## Band gap, volume per atom and effective electron mass for a set of crystals of three elements

The table lists the band gap, volume per atom and effective electron mass of 12 crystals of three elements. All values were calculated with rev-vdW-DF2 in CP2K.

```json
[
  {"crystal": "Ti3GeO8", "structure": "Cmmm", "band gap (eV)": 1.4, "volume per atom (Å³)": 10.4, "electron mass (mₑ)": 0.83},
  {"crystal": "HfSiC2", "structure": "P3m1", "band gap (eV)": 1.1, "volume per atom (Å³)": 13.1, "electron mass (mₑ)": 0.77},
  {"crystal": "SrCN2", "structure": "R-3m", "band gap (eV)": 3.0, "volume per atom (Å³)": 17.4, "electron mass (mₑ)": 0.59},
  {"crystal": "ScInN2", "structure": "I-42d", "band gap (eV)": 1.8, "volume per atom (Å³)": 15.3, "electron mass (mₑ)": 0.48},
  {"crystal": "Hf2Se3S", "structure": "P-3m1", "band gap (eV)": 0.5, "volume per atom (Å³)": 24.5, "electron mass (mₑ)": 0.43},
  {"crystal": "BaMg2Sb2", "structure": "P-3m1", "band gap (eV)": 1.0, "volume per atom (Å³)": 33.3, "electron mass (mₑ)": 0.28},
  {"crystal": "ScGaO3", "structure": "R3m", "band gap (eV)": 1.9, "volume per atom (Å³)": 11.8, "electron mass (mₑ)": 0.27},
  {"crystal": "SrMg2Sb2", "structure": "P-3m1", "band gap (eV)": 1.0, "volume per atom (Å³)": 31.0, "electron mass (mₑ)": 0.25},
  {"crystal": "NaSrSb", "structure": "P-62m", "band gap (eV)": 1.0, "volume per atom (Å³)": 31.9, "electron mass (mₑ)": 0.14},
  {"crystal": "Pb2Bi2Se5", "structure": "P-3m1", "band gap (eV)": 0.3, "volume per atom (Å³)": 30.1, "electron mass (mₑ)": 0.13},
  {"crystal": "GeSn3O8", "structure": "Cmmm", "band gap (eV)": 0.4, "volume per atom (Å³)": 12.0, "electron mass (mₑ)": 0.13},
  {"crystal": "AlIn3N4", "structure": "R-3m", "band gap (eV)": 0.5, "volume per atom (Å³)": 11.9, "electron mass (mₑ)": 0.10}
]
```

Among these crystals, the band gap of SrCN2 is largest, at 3.0 eV. The band gap of Pb2Bi2Se5 is smallest, at 0.3 eV. As a rule of thumb, a larger band gap comes with a larger effective electron mass in this table. Some crystals do not follow it. One exception is ScGaO3. It has a larger band gap than HfSiC2 (1.9 eV against 1.1 eV), but its effective electron mass is smaller (0.27 mₑ against 0.77 mₑ). For the 3 crystals that contain nitrogen, the band gap averages 1.8 eV. For the remaining crystals it averages 1.0 eV.